**Calculated work function, mean nearest-neighbour distance and surface energy for films with (010) faces**

For 11 films with (010) faces, the work function, mean nearest-neighbour distance and surface energy were calculated with PBE using GPAW, and the results are collected in the table below.

```
crystal         crystal structure    film  work function (eV)  mean nearest-neighbour distance (Å)  surface energy (J/m²)
TaVO4(010)                   Cmmm  10.1 Å               4.856                                1.972                    0.5
TiPtSi2(010)               Pmc2_1   6.6 Å               4.810                                2.463                    1.5
Ta3Nb(010)                   Cmmm   7.1 Å               4.744                                2.807                    2.3
TaNbP4(010)                    Cm   4.9 Å               4.467                                2.387                    1.9
CoNiGe2(010)               Pmc2_1  11.9 Å               4.396                                2.330                    1.8
WSiGe(010)                   Fmm2  14.0 Å               4.376                                2.577                    1.9
WMoSi2Ge2(010)               Amm2   9.3 Å               4.321                                2.558                    1.9
TaNbGa6(010)                 C2/m   7.7 Å               4.258                                2.648                    1.4
Al3Ag(010)                   C2/m   7.4 Å               4.063                                2.766                    0.8
Al3Ga(010)                   C2/m   8.8 Å               3.918                                2.793                    0.8
KLaAl8(010)                  C2/m   6.6 Å               3.710                                2.814                    0.8
```

Of the crystals in the table, TaVO4(010) has the largest work function (4.856 eV) and KLaAl8(010) the smallest work function (3.710 eV). There is a general tendency for the mean nearest-neighbour distance to fall as the work function rises: a larger work function mostly goes with a smaller mean nearest-neighbour distance. Compare Ta3Nb(010) with WMoSi2Ge2(010): Ta3Nb(010) has the larger work function (4.744 eV against 4.321 eV) but the larger mean nearest-neighbour distance (2.807 Å against 2.558 Å). Comparing TiPtSi2(010) with CoNiGe2(010) gives another counter-example: the work function of TiPtSi2(010) is 4.810 eV and that of CoNiGe2(010) is 4.396 eV, so TiPtSi2(010) has the larger work function, but its mean nearest-neighbour distance is larger, at 2.463 Å against 2.330 Å.